## Results for crystals of space group P-42m: volume per atom and density

This table contains volume per atom and density of 13 crystals of space group P-42m. The values come from PBE calculations run in VASP. Mean atomic mass is given for reference and is fixed by the formula of each crystal.

```
crystal,volume per atom (Å³),density (g/cm³),mean atomic mass (u)
HfSi2B4,11.0,5.993,39.70
Zr2HfSe4,27.5,5.832,96.69
ZnBe2Te5,29.4,5.086,90.18
BeTe6,36.3,5.063,110.66
Be3Te4,25.4,5.011,76.78
In2GeO4,17.4,4.999,52.32
Cu2PbS4,22.3,4.930,66.08
B3As4,16.7,4.726,47.45
Y4F3,22.2,4.401,58.95
Si4Se3,24.1,3.439,49.89
ZrSi3O8,12.9,3.265,25.29
Be4Se3,20.4,3.168,38.99
TiCuF4,17.7,2.937,31.23
```

The data show a tendency for mean atomic mass to increase with volume per atom: entries with a larger volume per atom mostly have a higher mean atomic mass. The tendency does not hold for Si4Se3 compared with Y4F3. With volume per atom values of 24.1 Å³ and 22.2 Å³, their mean atomic masses are 49.89 u and 58.95 u, so the mean atomic mass of Si4Se3 is lower. The volume per atom ranges from 11.0 Å³ for HfSi2B4 to 36.3 Å³ for BeTe6.